## Density, elastic constant C12 and minimum optical phonon frequency of crystals that contain lanthanum

We calculated the density, elastic constant C12 and minimum optical phonon frequency of 8 crystals that contain lanthanum with SevenNet-0 in SevenNet 0.13.0, and the results are listed below.

```
crystal    structure  density (g/cm³)  C12 (GPa)  min. optical phonon at Γ (cm⁻¹)
La2PtSnO6        R-3              8.2     774.90                              -42
LaGa2BiO6     P4/mmm              8.1     127.00                             -184
La2AlRuO6      Fm-3m              7.0     161.99                             -205
BaLaCu2O6     P4/mmm              6.8     109.77                               76
La5YO9            R3              6.4     117.74                               62
KLaRu2O6      P4/mmm              6.3     112.71                               68
LaGdP2O8       I-4m2              5.0      26.40                              111
Sr3LaSi8         R32              3.7      59.32                               25
```

- The elastic constant C12 ranges from 26.40 GPa for LaGdP2O8 up to 774.90 GPa for La2PtSnO6.
- On the whole, crystals with a higher elastic constant C12 also have a higher density, though not every pair follows this.
- Not all crystals follow this pattern. The elastic constant C12 is higher for La2AlRuO6 (161.99 GPa) than for LaGa2BiO6 (127.00 GPa), whereas the density of La2AlRuO6 (7.0 g/cm³) is lower than that of LaGa2BiO6 (8.1 g/cm³).

If you see a negative frequency in this phonon table, read it as an imaginary frequency. It means the structure cannot stay stable in this form.